## Computed surface energy and mean nearest-neighbour distance for films with (11-20) faces

Below are 13 films with (11-20) faces. The surface energy and mean nearest-neighbour distance in the table come from rigid-ion Morse calculations run in LAMMPS 22 Jul 2025.

| crystal | crystal structure | film | surface energy (J/m²) | mean nearest-neighbour distance (Å) |
|---|---|---|---|---|
| MgZrO3(11-20) | R3c | 10.7 Å | 2.220 | 2.0280 |
| ScAlO3(11-20) | R3c | 7.7 Å | 2.142 | 1.8329 |
| Mg2ZnO3(11-20) | P-3m1 | 4.5 Å | 2.026 | 2.0541 |
| MgGeO3(11-20) | R-3 | 5.0 Å | 1.825 | 1.8192 |
| TiZnO3(11-20) | R3c | 10.3 Å | 1.799 | 1.8995 |
| CaSnO3(11-20) | R-3 | 8.3 Å | 1.679 | 2.0492 |
| ScAlMgO4(11-20) | R3m | 8.1 Å | 1.645 | 1.8955 |
| MgZn3O4(11-20) | P3m1 | 8.1 Å | 1.270 | 1.9376 |
| ScAlCu2O4(11-20) | P-3m1 | 4.5 Å | 1.232 | 1.8549 |
| BaSrO2(11-20) | R-3m | 5.7 Å | 1.019 | 2.5765 |
| ScZnAlO4(11-20) | R3m | 4.9 Å | 0.996 | 1.8643 |
| MnZnO2(11-20) | P-6m2 | 5.3 Å | 0.992 | 2.0314 |
| ZnSiO3(11-20) | R3m | 6.3 Å | 0.280 | 1.7286 |

The surface energy ranges from 0.280 J/m² for ZnSiO3(11-20) up to 2.220 J/m² for MgZrO3(11-20). In this table the surface energy and the mean nearest-neighbour distance show no clear relation. The 5 crystals that contain magnesium have a mean surface energy of 1.797 J/m², against 1.267 J/m² for the rest.